For 7 crystals that contain selenium, the density and volume per atom were obtained from MACE-MPA-0 calculations in MACE 0.3.16 and are collected in the following table. Unlike the other columns, the mean atomic mass is determined by the composition alone and was not calculated.

| crystal | structure | density (g/cm³) | mean atomic mass (u) | volume per atom (Å³) |
|---|---|---|---|---|
| Be2SeS | P-4m2 | 3.32 | 32 | 16.138 |
| Mg2SeS | P4/mmm | 3.43 | 40 | 19.315 |
| Al2Se3 | Cc | 3.74 | 58 | 25.841 |
| Sc4Se2SO3 | C2 | 4.09 | 42 | 16.958 |
| MgZnTeSe | R3m | 4.24 | 74 | 28.982 |
| CaOsSeO2 | P4/mmm | 6.94 | 68 | 16.326 |
| Pb4TeSe3 | Pm-3m | 7.83 | 149 | 31.652 |

The smallest volume per atom is obtained for Be2SeS, with 16.138 Å³, and the largest for Pb4TeSe3, with 31.652 Å³. A tendency for the mean atomic mass to be higher in crystals whose volume per atom is larger can be seen in the table.

This tendency does not hold for Mg2SeS and CaOsSeO2. Although Mg2SeS has the larger volume per atom of the two (19.315 Å³ against 16.326 Å³), its mean atomic mass, 40 u, is lower than that of CaOsSeO2, 68 u. The 3 crystals that contain sulfur have a mean volume per atom of 17.470 Å³, compared with 25.700 Å³ for the others.